We collect here the distance to the site's neighbours, substitution energy and density of states near the Fermi level of 12 point defects in crystals that contain nitrogen. Each value was computed with PBE using the unnamed code.

```
crystal    crystal structure                                                             defect  mean distance to neighbours (Å)  substitution energy (eV)  DOS within 0.4 eV of the Fermi level (states/eV per atom)
Sc6In2CN               Fm-3m                                         Pb-doped, cell of 40 atoms                           3.2110                      0.06                                                       0.38
La2PN                   R-3m  O-doped, +1% biaxial strain in the (0001) plane, cell of 28 atoms                           2.7754                     -3.67                                                       0.14
Zr6CN3                    R3                                         Cl-doped, cell of 40 atoms                           2.4900                      2.24                                                       0.51
Hf4CN2                 I-4m2                                         Sn-doped, cell of 35 atoms                           2.4701                      3.66                                                       0.44
TaW2Mo2N5               P3m1                                          O-doped, cell of 40 atoms                           2.3371                     -0.50                                                       0.46
Ti6CN5                  Cmmm                                         Pb-doped, cell of 24 atoms                           2.3357                      9.00                                                       0.41
Hf3ZnN                  Cmcm                                          O-doped, cell of 30 atoms                           2.2855                     -1.30                                                       0.59
Zr2Hf2N3                 R3m                                         Nb-doped, cell of 28 atoms                           2.2641                      1.40                                                       0.47
Nb5C2N3                   Cm                                         Ta-doped, cell of 30 atoms                           2.2394                     -0.05                                                       0.45
AlW2N               P6_3/mmc                                          B-doped, cell of 32 atoms                           2.1726                      0.02                                                       0.61
W2MoN3                    Cm                                          V-doped, cell of 36 atoms                           2.1648                     -2.03                                                       0.54
ZrTi3N4                 Cmmm                                          V-doped, cell of 32 atoms                           2.1534                      1.21                                                       0.43
```

The substitution energy and the density of states near the Fermi level do not appear to be related in any clear way in these data. A mean substitution energy of 2.98 eV is found for the 5 crystals that contain carbon. The other crystals give a mean of -0.70 eV. Each defect is taken as neutral. Its energy is defined for atoms exchanged with the pure elements.